**Calculated formation energy, mean nearest-neighbour distance and density of crystals that contain palladium**

The table below lists the formation energy, mean nearest-neighbour distance and density of 6 crystals that contain palladium. All values were calculated with r2SCAN in VASP 6.6.1.

| crystal | structure | formation energy (eV/atom) | mean nearest-neighbour distance (Å) | density (g/cm³) |
|---|---|---|---|---|
| Pd3C | R-3c | 0.13 | 2.0636 | 10.41 |
| ZrTiPd2Si4 | Pm | -0.53 | 2.4510 | 6.13 |
| FeNi2Pd | P4/mmm | -0.10 | 2.5727 | 9.59 |
| CoPdSn2 | P-3m1 | -0.18 | 2.6156 | 9.10 |
| PdPt3 | Cu3Au type | -0.03 | 2.7804 | 18.89 |
| LaPd2Sb2 | P4/nmm | -0.97 | 2.8043 | 8.61 |

The formation energy and the density mostly move in the same direction. A crystal with a higher formation energy usually also has a higher density. Compare Pd3C and PdPt3: the formation energy is higher for Pd3C (0.13 eV/atom as opposed to -0.03 eV/atom), yet the density of Pd3C is lower, at 10.41 g/cm³ against 18.89 g/cm³. The highest formation energy in the table belongs to Pd3C (0.13 eV/atom), and the lowest belongs to LaPd2Sb2 (-0.97 eV/atom).